This table holds calculated lattice parameter a and lattice parameter b for 6 crystals of space group Pnnm. The method is TPSS, and the program is VASP.

```
crystal  a (Å)   b (Å)
RuSb2    5.997  6.7187
RuTe2    5.331  6.4455
PtGe2    5.820  6.2793
FeTe2    5.242  6.2307
PtSi2    5.643  6.0505
FeS2     4.448  5.4169
```

Crystals with a larger lattice parameter b mostly have a larger lattice parameter a as well. Against this tendency, the lattice parameter b of RuTe2 exceeds that of PtGe2 (6.4455 Å against 6.2793 Å), while its lattice parameter a is smaller: 5.331 Å against 5.820 Å.